We calculated the maximum zone-centre phonon frequency without LO shift and formation energy of 10 crystals that contain cadmium. The calculations used MACE-MPA-0 and were run in MACE 0.3.16.

| crystal | max. phonon at Γ, no LO shift (cm⁻¹) | formation energy (eV/atom) |
|---|---|---|
| ZrCdO3 (R3c) | 701.2 | −2.551 |
| Ga2Cd3O6 (R3m) | 548.2 | −1.433 |
| Ca8ZnCdO10 (R-3m) | 516.8 | −2.728 |
| TiCdTeO2 (P4/mmm) | 354.0 | −1.518 |
| Cd5TeSeS3 (Imm2) | 253.2 | −0.595 |
| LiCdSn (P6_3/mmc) | 229.1 | −0.185 |
| CdSn2Pb3S6 (Cmmm) | 223.4 | −0.476 |
| Cd2AsCl (P3m1) | 206.3 | −0.414 |
| Ti12TlCd2Sn (P-6m2) | 191.1 | −0.060 |
| LaCd2Ge2 (P-3m1) | 134.2 | −0.399 |

At the top of the range in formation energy is Ti12TlCd2Sn, with −0.060 eV/atom. At the bottom is Ca8ZnCdO10, with −2.728 eV/atom. Crystals with a higher formation energy mostly have a lower maximum zone-centre phonon frequency without LO shift. LiCdSn and Cd2AsCl go against this. LiCdSn has a higher formation energy (−0.185 eV/atom against −0.414 eV/atom), yet its maximum zone-centre phonon frequency without LO shift is higher (229.1 cm⁻¹ against 206.3 cm⁻¹).